For 12 crystals that contain gallium we calculated the band gaps with PW91 in PySCF, and the results are gathered in the table below. The geometries were taken from an earlier relaxation with PBEsol. The mean atomic mass in the table was not calculated but simply worked out from each formula.

<table>
<tr><th>crystal</th><th>structure</th><th>band gap (eV)</th><th>mean atomic mass (u)</th></tr>
<tr><td>Sr2TaGaO6</td><td>Fm-3m</td><td>4.0</td><td>52.19</td></tr>
<tr><td>Ga3AlAs4</td><td>P3m1</td><td>0.6</td><td>66.98</td></tr>
<tr><td>AlGa3Sb2P2</td><td>P3m1</td><td>0.0</td><td>67.70</td></tr>
<tr><td>ScAl2GaN4</td><td>P-42m</td><td>3.0</td><td>28.08</td></tr>
<tr><td>GaInSb2</td><td>P3m1</td><td>0.0</td><td>107.02</td></tr>
<tr><td>GaAl3As4</td><td>P-43m</td><td>1.1</td><td>56.29</td></tr>
<tr><td>GaAlSb2</td><td>P-4m2</td><td>0.7</td><td>85.06</td></tr>
<tr><td>Ga2In2SbAs3</td><td>Pmm2</td><td>0.0</td><td>89.45</td></tr>
<tr><td>CaGaAgSb2</td><td>P3m1</td><td>0.0</td><td>92.24</td></tr>
<tr><td>GaAl3N4</td><td>Pm</td><td>3.7</td><td>25.84</td></tr>
<tr><td>GdGa3B3</td><td>R3m</td><td>0.0</td><td>56.98</td></tr>
<tr><td>AlGa3P4</td><td>P3m1</td><td>1.4</td><td>45.01</td></tr>
</table>

As a rule of thumb for this table, a larger band gap goes along with a lower mean atomic mass, though not in every case. One exception to this is GaAlSb2, which has a larger band gap than GdGa3B3 (0.7 eV against 0.0 eV), yet its mean atomic mass of 85.06 u is higher than the 56.98 u of GdGa3B3. A further exception is found in Sr2TaGaO6 and ScAl2GaN4, where Sr2TaGaO6 has the larger band gap of the two (4.0 eV versus 3.0 eV) while its mean atomic mass (52.19 u) is higher than that of ScAl2GaN4 (28.08 u). For the 5 crystals that contain antimony, the band gap averages 0.1 eV, whereas the other crystals come to 2.0 eV on average. The band gaps here come from PW91, which usually gives values smaller than measured.